## Computed elastic constant C11, Poisson's ratio, bulk modulus and elastic constant C44 of crystals that contain cadmium

Collected below are the elastic constant C11, Poisson's ratio, bulk modulus and elastic constant C44 of 9 crystals that contain cadmium, obtained from PBE calculations carried out with SIESTA.

| crystal | structure | C11 (GPa) | Poisson's ratio | bulk modulus (GPa) | C44 (GPa) |
|---|---|---|---|---|---|
| HgCdSe2 | R3m | 66.78 | 0.37 | 45.10 | 12 |
| Cd3HgSeS3 | P3m1 | 73.32 | 0.37 | 52.67 | 13 |
| Zn4CdSe4S | R3m | 88.69 | 0.34 | 55.78 | 17 |
| MgCd2Te3 | I-4m2 | 56.55 | 0.35 | 37.24 | 17 |
| CdCoO2 | P-4m2 | 165.91 | 0.44 | 114.38 | 19 |
| CdHg4Te5 | I-4m2 | 64.71 | 0.33 | 38.30 | 21 |
| CdCuO2 | P4/mmm | 282.92 | 0.34 | 135.83 | 21 |
| Zn4CdS5 | I-4m2 | 118.73 | 0.34 | 76.27 | 38 |
| Al2CdSe4 | spinel | 79.18 | 0.33 | 64.45 | 42 |

Crystals with a higher elastic constant C11 tend to have a higher bulk modulus as well. Counter to this trend, the elastic constant C11 of Zn4CdSe4S (88.69 GPa) is higher than that of Al2CdSe4 (79.18 GPa), and yet the bulk modulus of Zn4CdSe4S (55.78 GPa) is lower than that of Al2CdSe4 (64.45 GPa). At the upper end of the bulk modulus values stands CdCuO2 with 135.83 GPa. The lower end is held by MgCd2Te3, with 37.24 GPa.